Listed below are the formation energy, mean nearest-neighbour distance and band gap of 7 crystals of space group C2/m that contain oxygen, as obtained from calculations at the PBEsol level with VASP. The mean atomic mass given in the table is not a calculated quantity. It follows directly from the chemical formula.

| crystal | formation energy (eV/atom) | mean atomic mass (u) | mean nearest-neighbour distance (Å) | band gap (eV) |
|---|---|---|---|---|
| ZrHf2NbO8 | -3.304 | 55.8 | 2.048 | 0.00 |
| Ti2NbVO8 | -2.869 | 30.6 | 1.962 | 0.00 |
| Zr2N2O | -2.239 | 45.3 | 2.133 | 1.73 |
| Sc2InCu3O6 | -1.998 | 40.9 | 1.899 | 1.80 |
| Ba2Bi2Se3O2 | -1.539 | 106.8 | 2.488 | 1.27 |
| Hf5As5O2 | -1.435 | 108.3 | 2.379 | 0.00 |
| Bi4PIO4 | -0.917 | 105.8 | 2.420 | 0.25 |

On the whole, a higher mean atomic mass is accompanied by a larger mean nearest-neighbour distance. One departure from the trend concerns ZrHf2NbO8 and Zr2N2O. With 55.8 u against 45.3 u, ZrHf2NbO8 has the higher mean atomic mass, but its mean nearest-neighbour distance (2.048 Å) is smaller than that of Zr2N2O (2.133 Å). Ba2Bi2Se3O2 shows the largest mean nearest-neighbour distance in the set, 2.488 Å, while the smallest mean nearest-neighbour distance, 1.899 Å, is found for Sc2InCu3O6.